### Crystals that contain aluminium: minimum direct gaps

We calculate the minimum direct gaps of 9 crystals that contain aluminium with PBE+SOC, running GPAW 26.7.0, and collect the results in this table. All structures use geometries that PBE relaxed beforehand. The mean atomic mass does not come from the calculations. It follows directly from the formula.

```
crystal             minimum direct gap (eV)  mean atomic mass (u)
Al4SbAsP2 (P-42m)                     0.451                 45.82
AlAgTe2 (I-42d)                       0.827                 97.51
Al2CuAgS4 (I-4)                       1.557                 44.20
GaAlP2 (R3m)                          1.762                 39.66
YSc2AlN4 (C2/m)                       1.261                 32.73
Sc2AlInN4 (C2/m)                      1.850                 35.97
GaAlP2 (Pmc2_1)                       1.613                 39.66
AlSb (zinc blende)                    1.020                 74.37
Al2BAs3 (P3m1)                        0.244                 48.26
```

The minimum direct gap ranges from 0.244 eV for Al2BAs3 to 1.850 eV for Sc2AlInN4. The data show a tendency for the mean atomic mass to fall as the minimum direct gap rises, so crystals with a larger minimum direct gap mostly show a lower mean atomic mass. GaAlP2 (R3m) and YSc2AlN4 run against this tendency: GaAlP2 (R3m) has the larger minimum direct gap (1.762 eV against 1.261 eV), yet its mean atomic mass is higher (39.66 u against 32.73 u).